Using SevenNet, the lattice parameter a, minimum optical phonon frequency and density were calculated at the SevenNet-l3i5+D3(BJ) level for 12 crystals of space group P3m1 that contain sulfur, and the values are summarised in the following table. The column for mean atomic mass requires no calculation, since it is fixed by the formula of each crystal.

\begin{tabular}{lrrrr}
\hline
crystal & a (Å) & mean atomic mass (u) & min. optical phonon at Γ (cm⁻¹) & density (g/cm³) \\
\hline
Cd3HgSe2S2 & 4.2548 & 94.99 & 22.40 & 5.797 \\
LaAgSO & 4.1325 & 73.71 & 33.58 & 5.672 \\
MgHgS2 & 4.0988 & 72.25 & 47.83 & 4.979 \\
Zn2CdHgS4 & 3.9651 & 71.50 & 29.04 & 5.285 \\
SnSeS & 3.7460 & 76.58 & 119.13 & 5.198 \\
HfSnSe3S & 3.7386 & 94.36 & 23.20 & 6.383 \\
HfSnSe2S2 & 3.7022 & 86.54 & 20.02 & 6.096 \\
Sn3SeS5 & 3.6890 & 66.16 & 22.69 & 4.741 \\
Sn4SeS7 & 3.6820 & 64.85 & 15.78 & 4.609 \\
Ga3InS4 & 3.6638 & 56.53 & 14.72 & 4.130 \\
TiSn2Se3S3 & 3.6566 & 68.71 & 21.68 & 5.052 \\
W2Mo2SeS7 & 3.1710 & 71.91 & 12.90 & 6.741 \\
\hline
\end{tabular}

In general, the lattice parameter a tends to be larger where the minimum optical phonon frequency is higher. The comparison of SnSeS with Cd3HgSe2S2 runs counter to this trend. Although SnSeS has the higher minimum optical phonon frequency of the two (119.13 cm⁻¹ against 22.40 cm⁻¹), its lattice parameter a is smaller (3.7460 Å against 4.2548 Å). The highest minimum optical phonon frequency in the table is that of SnSeS (119.13 cm⁻¹), and the lowest is that of W2Mo2SeS7 (12.90 cm⁻¹).